**Densities of crystals that contain titanium**

I ran SCAN calculations in VASP for 7 crystals that contain titanium and collected their densities in the table below. The column with the mean atomic mass comes from the formula alone.

```
crystal,structure,density (g/cm³),mean atomic mass (u)
TiSnO4,Cc,2.693,38.4
MgTiAl2O6,P4/mmm,4.000,22.2
Ti2TaAl6,C222,4.920,48.7
Ti4AlCN4,R3m,5.034,28.6
TiNiGe,half-Heusler,6.802,59.7
TiTe,WC type,7.005,87.7
TiAu,P4/nmm,12.319,122.4
```

TiAu has the highest density in the table, at 12.319 g/cm³, and TiSnO4 the lowest density, at 2.693 g/cm³. Density and mean atomic mass broadly move together. Most crystals with a higher density also have a higher mean atomic mass.

An example against the trend: MgTiAl2O6 has a higher density than TiSnO4, 4.000 g/cm³ compared with 2.693 g/cm³, and still a lower mean atomic mass, 22.2 u compared with 38.4 u. TiSnO4 is the less dense of the two even though its atoms are heavier. The reason is its volume per atom, which is 23.7 Å³ for TiSnO4 and 9.2 Å³ for MgTiAl2O6.